This table gathers the density, volume per atom and net spin moment per atom of 12 crystals that contain oxygen, all computed at the HISS level with the unnamed code.

```
crystal     structure  density (g/cm³)  volume per atom (Å³)  net moment per atom (μB)
Mg2ZnNiO4          Pm             4.21                11.668                      0.25
GdGaO3           C2/m             7.19                12.709                      1.40
MnO          wurtzite             4.33                13.608                      2.50
BaCo2O3          Cmmm             5.77                14.552                      0.33
Mg4ZnNi3O8      P-6m2             4.43                10.931                      0.38
NiAgO2           R-3m             7.23                11.402                      0.25
Ba2SrRuO6         R-3             6.09                15.249                      0.20
AlFeAu2O4        R-3m             9.63                11.655                      0.62
NiWO4            P2/c             8.02                10.578                      0.33
Gd2O3           P-3m1             8.52                14.136                      2.80
Y2NiO4         I4/mmm             6.04                11.792                      0.00
SrCuO2           Cmcm             5.54                13.721                      0.25
```

The spread in density is bounded by Mg2ZnNiO4, at 4.21 g/cm³, and AlFeAu2O4, at 9.63 g/cm³. Knowing the density of one of these crystals says little about its net spin moment per atom.